Calculations with LDA in ABINIT 10.8.3 give the minimum direct gaps of the 10 crystals that contain phosphorus listed below. Mean atomic masses are given by the formula of each crystal and are not results of the calculations.

| crystal | minimum direct gap (eV) | mean atomic mass (u) |
|---|---|---|
| Ga2SbP (I-42d) | 0.88 | 73.05 |
| GaInAsP (P3m1) | 0.28 | 72.61 |
| AlGaIn2As2P2 (Pmm2) | 0.72 | 67.27 |
| GaInP2 (P3m1) | 0.63 | 61.62 |
| Ga2AsP (P-4m2) | 1.11 | 61.34 |
| KCdP (P4/nmm) | 0.60 | 60.83 |
| YAlGa2P4 (Pm) | 1.12 | 47.40 |
| AlGa2P3 (P3m1) | 1.92 | 43.23 |
| AlP (zinc blende) | 3.25 | 28.98 |
| BPO4 (P3_121) | 7.55 | 17.63 |

The mean atomic mass and the minimum direct gap tend to move in opposite directions: a higher mean atomic mass usually comes with a smaller minimum direct gap. The tendency does not hold for Ga2SbP and KCdP. The mean atomic mass of Ga2SbP is higher (73.05 u against 60.83 u), but its minimum direct gap is larger (0.88 eV against 0.60 eV).